**Crystals that contain oxygen: volume per atom and minimum direct gap**

Using revPBE+D3(BJ) in CP2K 2026.2, we calculated the volume per atom and minimum direct gap of 8 crystals that contain oxygen, and the results are listed below.

| crystal | structure | volume per atom (Å³) | minimum direct gap (eV) |
|---|---|---|---|
| SrO | rock salt | 17.46 | 3.579 |
| BaSeO4 | F-43m | 19.18 | 3.314 |
| SrSeO4 | F-43m | 18.10 | 3.039 |
| CaSeO4 | F-43m | 17.57 | 2.790 |
| ZnGa2O4 | spinel | 10.67 | 2.650 |
| BaPbO2 | Pma2 | 20.64 | 1.696 |
| CaPbO2 | Pmma | 16.14 | 1.025 |
| Na2O | Pn-3m | 21.00 | 0.792 |

No clear pattern connects minimum direct gap with volume per atom across the table.